Calculations with revPBE+D3(BJ) in CP2K 2026.2 gave the minimum optical phonon frequency and formation energy of 7 crystals that contain mercury. The table below shows the results.

| crystal | structure | min. optical phonon at Γ (cm⁻¹) | formation energy (eV/atom) |
|---|---|---|---|
| SrHgPBr | Pmm2 | 46 | -0.904 |
| Cd3Hg2SeS4 | R3m | 15 | -0.495 |
| Zn2Hg2SeS3 | P3m1 | 17 | -0.486 |
| Cd2HgSe2S | I-4m2 | 17 | -0.460 |
| CdHgSeS | R3m | 19 | -0.383 |
| Cd2HgTe2Se | I-4m2 | 12 | -0.348 |
| CdHgTeSe | P3m1 | 12 | -0.223 |

The formation energy and the minimum optical phonon frequency tend to move in opposite directions. A higher formation energy usually goes with a lower minimum optical phonon frequency. CdHgSeS and Cd3Hg2SeS4 are an exception. CdHgSeS has the higher formation energy (-0.383 eV/atom against -0.495 eV/atom). Yet its minimum optical phonon frequency is higher, at 19 cm⁻¹ against 15 cm⁻¹.